## Computed values of defect formation energy and density of states near the Fermi level for point defects in crystals that contain carbon

We start with 13 point defects in crystals that contain carbon. Their defect formation energy and density of states near the Fermi level were calculated with PBEsol in GPAW 26.7.0, and the table shows the results.

| crystal | crystal structure | defect | defect formation energy (eV) | DOS within 0.4 eV of the Fermi level (states/eV per atom) |
|---|---|---|---|---|
| Hf8C5 | R-3m | Hf vacancy (4-fold site), cell of 25 atoms | 5.21 | 0.50 |
| MoSi2C3 | P3m1 | Si vacancy (site 4 of 4), cell of 47 atoms | 5.76 | 0.32 |
| TaSiC2 | P3m1 | Si vacancy (site 2 of 4), cell of 47 atoms | 6.68 | 0.32 |
| TiTaNbC3 | Imm2 | Nb-on-Ti antisite, cell of 30 atoms | 0.75 | 0.31 |
| TaNbC2 | R-3m | N interstitial, cell of 29 atoms | 3.61 | 0.31 |
| TiTa2NbC4 | P2/m | Ti vacancy, cell of 31 atoms | 5.97 | 0.28 |
| Ta3Nb2C5 | C2/m | Nb vacancy, cell of 29 atoms | 4.45 | 0.27 |
| Si2GeC | R3m | C-on-Si antisite (3-fold site), cell of 28 atoms | 3.57 | 0.26 |
| Si6GeC5 | Cm | Si vacancy (site 2 of 6), cell of 35 atoms | 5.74 | 0.20 |
| CaTiB4C4 | P4/m | Ti vacancy, cell of 39 atoms | 3.63 | 0.17 |
| ZrHfC2 | R-3m | Zr-on-Hf antisite, cell of 28 atoms | 0.10 | 0.16 |
| Si2GeSnC2 | I-4m2 | Si vacancy, cell of 29 atoms | 0.44 | 0.15 |
| SnGeSiC | P3m1 | Sn vacancy (site 2 of 3), cell of 35 atoms | -1.27 | 0.14 |

As a rule, though not without exceptions, the crystals whose defect formation energy is higher also have a higher density of states near the Fermi level. Not every pair follows this pattern. Compare the Si vacancy in Si6GeC5 and the Nb-on-Ti antisite in TiTaNbC3: the Si vacancy in Si6GeC5 has the higher defect formation energy, 5.74 eV to 0.75 eV, and still its density of states near the Fermi level, 0.20 states/eV per atom, is lower than the 0.31 states/eV per atom of the Nb-on-Ti antisite in TiTaNbC3.

The density of states near the Fermi level ranges from 0.14 states/eV per atom for the Sn vacancy in SnGeSiC up to 0.50 states/eV per atom for the Hf vacancy in Hf8C5. Averaged over the 4 crystals that contain germanium, the density of states near the Fermi level is 0.19 states/eV per atom. For the remaining crystals the average is 0.29 states/eV per atom.

We treat every defect as neutral, and the defect energies assume that atoms are exchanged with the pure elements.